Table of point defects in crystals that contain tellurium: distance to the site's neighbours and change in volume per atom

This table covers 11 point defects in crystals that contain tellurium. For each, the distance to the site's neighbours and change in volume per atom were computed with rev-vdW-DF2. VASP was used.

| crystal | crystal structure | defect | mean distance to neighbours (Å) | change in volume (%) |
|---|---|---|---|---|
| GeSb2Te3S | R3m | Bi-doped, cell of 28 atoms | 3.155 | 0.55 |
| GeBi4Te7 | P-3m1 | 14.3% As | 3.026 | −5.44 |
| SnSb2Te2S2 | R3m | Se-doped, cell of 28 atoms | 2.804 | −0.87 |
| TaWTe4 | P-6m2 | V-doped, cell of 24 atoms | 2.750 | −0.51 |
| W2Te3Se | P3m1 | 12.5% Ta | 2.684 | 0.41 |
| Mo2TeSe2S | P3m1 | 12.5% Br | 2.671 | 0.61 |
| PtTe | R-3m | Br-doped, cell of 28 atoms | 2.656 | −0.34 |
| TiMoTeS3 | P3m1 | Sb-doped, cell of 24 atoms | 2.496 | 2.00 |
| Ga4TeSe2S | P3m1 | As-doped, cell of 32 atoms | 2.455 | −0.40 |
| Ge4TeSeS2 | Pm | 25% P | 2.445 | −1.08 |
| Mo2Te3S | P3m1 | P-doped, cell of 24 atoms | 2.443 | −0.49 |

Of all entries, the distance to the site's neighbours of Bi-doped GeSb2Te3S is largest (3.155 Å). That of P-doped Mo2Te3S is smallest (2.443 Å). In this table, no clear relation is seen between change in volume per atom and distance to the site's neighbours. Averaged over the 3 crystals that contain germanium, the distance to the site's neighbours is 2.875 Å. Averaged over the others, it is 2.620 Å.